This section treats 9 crystals that contain gallium. The table gives their volume per atom, formation energy and basal-plane lattice thermal conductivity at 300 K, each computed with PET-MAD-S 1.6 in UPET.

| crystal | structure | volume per atom (Å³) | formation energy (eV/atom) | basal-plane lattice thermal conductivity at 300 K (W/(m K)) |
|---|---|---|---|---|
| AlGa2InAs4 | P3m1 | 24.2 | -0.4401 | 24.2 |
| ScGaN2 | P-4m2 | 12.9 | -1.2044 | 76.9 |
| Ga5As3P2 | R3m | 21.7 | -0.4645 | 33.5 |
| AlGa5As2P4 | P3m1 | 21.3 | -0.3563 | 33.0 |
| Ga3AsP2 | I-4m2 | 21.1 | -0.4874 | 41.1 |
| AlGa2InP4 | P3m1 | 21.6 | -0.5051 | 45.0 |
| Ga4AsP3 | P-4m2 | 20.8 | -0.4960 | 43.4 |
| AlGa2InSb4 | P3m1 | 30.5 | -0.2172 | 16.6 |
| Ga6SbAs3P2 | P3m1 | 22.9 | -0.3879 | 24.5 |

The basal-plane lattice thermal conductivity at 300 K spans a range from 16.6 W/(m K) for AlGa2InSb4 to 76.9 W/(m K) for ScGaN2. As a rule, though not without exception, the crystals with the higher formation energy show the lower basal-plane lattice thermal conductivity at 300 K. One exception concerns AlGa5As2P4 and AlGa2InAs4: AlGa5As2P4 has the higher formation energy, -0.3563 eV/atom compared with -0.4401 eV/atom, but its basal-plane lattice thermal conductivity at 300 K, 33.0 W/(m K), is higher than the 24.2 W/(m K) of AlGa2InAs4. We see a steady fall in the basal-plane lattice thermal conductivity at 300 K when a single element moves down its group: AlGa2InP4 45.0 W/(m K), AlGa2InAs4 24.2 W/(m K), AlGa2InSb4 16.6 W/(m K).